# Crystals that contain antimony: formation energy and volume per atom

For 8 crystals that contain antimony, the formation energy and volume per atom were computed at the LDA level in VASP and are listed here. The mean atomic mass in the table was taken from the formula, not calculated.

\begin{tabular}{lrrr}
\hline
crystal & formation energy (eV/atom) & mean atomic mass (u) & volume per atom (Å³) \\
\hline
In6SbAs3N2 (P3m1) & 0.0618 & 88.6 & 23.816 \\
V3Sb7 (Im-3m) & -0.0358 & 100.5 & 20.791 \\
GaSb3Te5Se (Pm) & -0.1513 & 115.2 & 28.729 \\
GaInSb2 (Cm) & -0.0909 & 107.0 & 30.669 \\
Ge2Sb2S5 (Cm) & -0.3207 & 61.0 & 21.929 \\
Al3Ga3Sb5P (P3m1) & -0.1568 & 77.5 & 26.796 \\
K5AuSbP (P6\_3mc) & -0.4543 & 68.1 & 33.080 \\
Ga3SbP2 (P3m1) & -0.2413 & 65.5 & 22.227 \\
\hline
\end{tabular}

At the top of the range for formation energy was In6SbAs3N2 with 0.0618 eV/atom. At the bottom was K5AuSbP with -0.4543 eV/atom. On the whole, the mean atomic mass tended to be higher where the formation energy was higher. An exception to this was found in In6SbAs3N2 compared with GaSb3Te5Se: 0.0618 eV/atom against -0.1513 eV/atom for the formation energy, which is higher for In6SbAs3N2, but 88.6 u against 115.2 u for the mean atomic mass, which is lower for In6SbAs3N2.